The table below lists the change in volume per atom and distance to the site's neighbours of 13 point defects in crystals that contain oxygen, as calculated with PBE in VASP 6.6.1.

```
crystal,crystal structure,defect,change in volume (%),mean distance to neighbours (Å)
Li8HfO6,R-3,16.7% N,2.92,2.10
HfO2,I4_1/amd,"Nb-doped, cell of 30 atoms",-0.34,2.06
AlGaO3,R32,8.33% F,4.83,2.25
InCu3O2,P2,25% N,-3.76,1.85
SiGeO4,Cmmm,"Ag-doped, cell of 24 atoms",5.99,2.04
CsO2,I4/mmm,"Rb-doped, cell of 24 atoms",-1.93,3.09
AlGaIn2O6,P-6m2,"Pb-doped, cell of 30 atoms",2.14,2.36
Rb2Hf2O5,P4/mmm,"Sr-doped, cell of 36 atoms",-0.33,3.18
ReWO6,P4/mmm,"N-doped, cell of 32 atoms",0.45,1.83
NaCrO2,C2/m,"Sr-doped, cell of 32 atoms",3.52,2.43
Ag2O,Pn-3m,"Cl-doped, cell of 24 atoms",7.30,2.46
MgZnO2,Cm,8.33% N,0.85,2.03
MgZnGe2O6,R3,"In-doped, cell of 40 atoms",3.57,2.21
```

The change in volume per atom and the distance to the site's neighbours of these crystals do not appear to be related in any clear way. Looking down the column for change in volume per atom, we find the largest value for Cl-doped Ag2O (7.30 %) and the smallest for InCu3O2 with 25% N (-3.76 %).